Here we look at 7 crystals that contain molybdenum. Their maximum atomic spin moments were calculated with WC, using FLEUR, and are collected in the table. These calculations start from structures that had already been relaxed with PBEsol. Unlike the other columns, the mean atomic mass comes straight from the formula and not from the calculations.

<table>
<tr><th>crystal</th><th>structure</th><th>mean atomic mass (u)</th><th>max. spin moment of an atom (μB)</th></tr>
<tr><td>Gd2Mo2O7</td><td>Fd-3m</td><td>56.22</td><td>6.9</td></tr>
<tr><td>Y2Mo2O7</td><td>Fd-3m</td><td>43.79</td><td>1.3</td></tr>
<tr><td>In4Mo</td><td>Immm</td><td>111.05</td><td>0.9</td></tr>
<tr><td>CoNi2PtMo4</td><td>P4/mmm</td><td>94.40</td><td>0.8</td></tr>
<tr><td>Co2Mo</td><td>cubic Laves</td><td>71.27</td><td>0.5</td></tr>
<tr><td>Co3MoGe4</td><td>R3</td><td>70.41</td><td>0.2</td></tr>
<tr><td>CuMoN2</td><td>P6_3/mmc</td><td>46.88</td><td>0.0</td></tr>
</table>

Of the crystals in the table, Gd2Mo2O7 has the largest maximum atomic spin moment, 6.9 μB, and CuMoN2 the smallest, 0.0 μB. The maximum atomic spin moment does not follow the mean atomic mass in any clear way for these crystals.